**Elastic constant C12, elastic constant C44, elastic constant C11 and mean nearest-neighbour distance of crystals of space group F-43m that contain platinum**

Let's look at 14 crystals of space group F-43m that contain platinum. We use MACE 0.3.16 with MACE-MPA-0 to calculate their elastic constant C12, elastic constant C44, elastic constant C11 and mean nearest-neighbour distance, and the table sums them up.

| crystal | C12 (GPa) | C44 (GPa) | C11 (GPa) | mean nearest-neighbour distance (Å) |
|---|---|---|---|---|
| GaNiPtRe | 252.4 | 46.4 | 175.17 | 2.65 |
| NaPtRhBi | 99.8 | 50.5 | 92.28 | 2.88 |
| ScGaAgPt | 109.0 | 20.6 | 92.38 | 2.81 |
| GaFe2Pt | 180.2 | 95.7 | 216.90 | 2.60 |
| CuAgPtSn | 119.9 | 32.3 | 102.75 | 2.80 |
| LiGaAgPt | 96.9 | 36.8 | 99.64 | 2.72 |
| TiAlCuPt | 160.1 | 96.9 | 171.74 | 2.66 |
| ScInPdPt | 116.3 | 69.0 | 126.34 | 2.86 |
| MnGaNiPt | 175.0 | 79.4 | 158.99 | 2.62 |
| ZnGaAgPt | 127.1 | 11.7 | 86.16 | 2.74 |
| TaAlCuPt | 210.2 | 79.1 | 197.79 | 2.69 |
| MnNiPtGe | 170.0 | 27.8 | 129.11 | 2.63 |
| LiCdPtSn | 77.3 | 42.3 | 93.51 | 2.85 |
| MnAgPtSn | 125.6 | 51.5 | 124.32 | 2.83 |

The table shows a clear tendency. Crystals whose mean nearest-neighbour distance is larger mostly have an elastic constant C12 that is lower. Not every pair follows it. MnAgPtSn has a mean nearest-neighbour distance of 2.83 Å and LiGaAgPt one of 2.72 Å, but the elastic constant C12 of MnAgPtSn is 125.6 GPa, which is higher than the 96.9 GPa of LiGaAgPt.